### Table of change in volume per atom and substitution energy for a set of point defects in crystals that contain tellurium

Here are 9 point defects in crystals that contain tellurium with their change in volume per atom and substitution energy. Every value was computed with PBE, and the runs were done in VASP 6.6.1.

```
crystal        crystal structure                      defect  change in volume (%)  substitution energy (eV)
InTe                   rock salt  Cl-doped, cell of 32 atoms                  0.51                    -0.595
MgCdTe2                    P-4m2   S-doped, cell of 32 atoms                 -2.26                    -0.510
GeSb2Te4                    R-3m  Bi-doped, cell of 28 atoms                  2.19                    -0.370
GeSn2Te2S                   P3m1  Ga-doped, cell of 24 atoms                 -0.98                    -0.137
GaCuTe2                     R-3m  Co-doped, cell of 28 atoms                 -0.11                    -0.102
Ni5Te8                     P-3m1  Co-doped, cell of 26 atoms                  0.41                    -0.020
Cd3TeSeS                    P3m1  Br-doped, cell of 36 atoms                  2.75                     0.319
CdHgTeS                       P2   P-doped, cell of 24 atoms                 -3.11                     1.233
Ba3Zn3P2TeO14               P321  As-doped, cell of 46 atoms                  1.26                     4.013
```

The substitution energy spans from -0.595 eV for Cl-doped InTe up to 4.013 eV for As-doped Ba3Zn3P2TeO14. There is no clear link between the change in volume per atom and the substitution energy in these results.

We consider neutral defects only, with energies given for atoms exchanged with the pure elements.